For 9 crystals that contain silicon, minimum direct gap and Debye temperature were calculated with GFN1-xTB using tblite. The results are given below.

```json
[
  {"crystal": "Si4SnC5", "structure": "Imm2", "minimum direct gap (eV)": 1.9, "elastic Debye temperature (K)": 787},
  {"crystal": "Si3SnC4", "structure": "Pmm2", "minimum direct gap (eV)": 1.9, "elastic Debye temperature (K)": 749},
  {"crystal": "ZrSi4GeN8", "structure": "I-4", "minimum direct gap (eV)": 2.1, "elastic Debye temperature (K)": 531},
  {"crystal": "Si7PbC8", "structure": "F-43m", "minimum direct gap (eV)": 1.8, "elastic Debye temperature (K)": 763},
  {"crystal": "SiC3", "structure": "P-4m2", "minimum direct gap (eV)": 3.3, "elastic Debye temperature (K)": 1349},
  {"crystal": "SiGe3", "structure": "P-4m2", "minimum direct gap (eV)": 0.3, "elastic Debye temperature (K)": 338},
  {"crystal": "SiGe", "structure": "P-3m1", "minimum direct gap (eV)": 0.5, "elastic Debye temperature (K)": 376},
  {"crystal": "GeSiC2", "structure": "P-4m2", "minimum direct gap (eV)": 3.1, "elastic Debye temperature (K)": 768},
  {"crystal": "ZrSi5N8", "structure": "F-43m", "minimum direct gap (eV)": 2.1, "elastic Debye temperature (K)": 756}
]
```

Crystals with a higher Debye temperature mostly have a larger minimum direct gap as well. The tendency does not hold for Si7PbC8 compared with ZrSi4GeN8. Although the Debye temperature of Si7PbC8 is higher (763 K against 531 K), its minimum direct gap, 1.8 eV, is smaller than the 2.1 eV of ZrSi4GeN8. For the subset of 5 crystals that contain carbon, the average Debye temperature is 883 K. The complementary subset averages 500 K.